### Mean nearest-neighbour distance and density calculated for crystals of space group Pmn2_1 that contain germanium

Using VASP 6.6.1 with r2SCAN, we computed the mean nearest-neighbour distance and density of 16 crystals of space group Pmn2_1 that contain germanium. The results are listed in the table.

```
crystal     mean nearest-neighbour distance (Å)  density (g/cm³)
ZrGeO4                                    1.941              5.7
IrGeP                                     2.360             10.3
NiPdGe2                                   2.413              8.7
NiPtGe2                                   2.424             11.1
NiIrGe                                    2.427             13.5
PtRuSiGe                                  2.447             11.1
PdPtSiGe                                  2.449             10.7
HfNiGe2                                   2.465              9.9
Pd2SiGe                                   2.472              8.4
AuRuGe2                                   2.481             11.2
Ti2Pt2SiGe                                2.494             10.7
TiVNiGe                                   2.495              7.0
Ti2SiGe                                   2.518              5.3
TiPtSiGe                                  2.554              9.0
InPd2Ge                                   2.584              9.4
Pd2GePb                                   2.600             10.9
```

No clear relation between mean nearest-neighbour distance and density could be seen in this table. Pd2GePb came out with the largest mean nearest-neighbour distance, 2.600 Å, and ZrGeO4 with the smallest mean nearest-neighbour distance, 1.941 Å.